## Calculated electron affinity and band gap of films that contain oxygen

The following table gives the electron affinity and band gap of 11 films that contain oxygen, as calculated in SIESTA 5.4.2 with PBE+D3. The crystal structures had been relaxed with PBEsol before these calculations were run.

```
crystal          crystal structure    film  electron affinity (eV)  band gap (eV)
NaLaO2(11-20)                 R-3m   7.3 Å                     0.6          2.858
Sr2Ca2Bi2O(100)               Imm2   4.8 Å                     0.9          1.090
MgZnO2(110)                 P4/mmm   8.5 Å                     3.0          1.529
MgSiO3(001)                   C2/c   9.8 Å                     3.0          3.071
SiO2(110)                   rutile   8.9 Å                     4.4          3.359
CdO(100)                  P4_2/mnm   6.1 Å                     4.7          0.639
AlInO3(11-20)                  R3c   5.2 Å                     4.7          1.698
AlGaO3(11-20)                  R3c   9.8 Å                     4.8          2.264
ZnHgO2(11-20)                 P3m1   8.3 Å                     4.8          1.054
ZnSnO3(0001)                   R-3  18.7 Å                     4.9          1.841
SiGeO4(001)                P-42_1m   5.6 Å                     5.2          2.726
```

Of the crystals in the table, SiGeO4(001) has the largest electron affinity, at 5.2 eV, and NaLaO2(11-20) has the smallest, at 0.6 eV. There is no clear connection between the electron affinity and the band gap of these crystals.